**Tabulated density, density of states near the Fermi level and lattice parameter a for crystals of space group P6/mmm that contain gallium**

The table below lists the density, density of states near the Fermi level and lattice parameter a of 8 crystals of space group P6/mmm that contain gallium. All values were calculated with PBE using VASP 6.6.1.

| crystal | density (g/cm³) | DOS within 0.2 eV of the Fermi level (states/eV per atom) | a (Å) |
|---|---|---|---|
| GaC6 | 2.32 | 0.27 | 4.270 |
| YGa2 | 5.98 | 0.43 | 4.219 |
| SrGa2 | 4.77 | 0.46 | 4.369 |
| BaGa5 | 5.80 | 0.50 | 4.672 |
| TaGa2 | 10.82 | 0.53 | 4.546 |
| LaGa2 | 6.39 | 0.54 | 4.330 |
| TiGa2 | 6.49 | 0.85 | 4.343 |
| DyGa2 | 7.66 | 3.65 | 4.254 |

- In general, a higher density is accompanied by a higher density of states near the Fermi level, although the relation is not strict.
- An exception is provided by TaGa2 and TiGa2. The density is higher for TaGa2, at 10.82 g/cm³ compared with 6.49 g/cm³, yet the density of states near the Fermi level of TaGa2 is lower, at 0.53 states/eV per atom compared with 0.85 states/eV per atom.
- The density of states near the Fermi level ranges from 0.27 states/eV per atom for GaC6 to 3.65 states/eV per atom for DyGa2.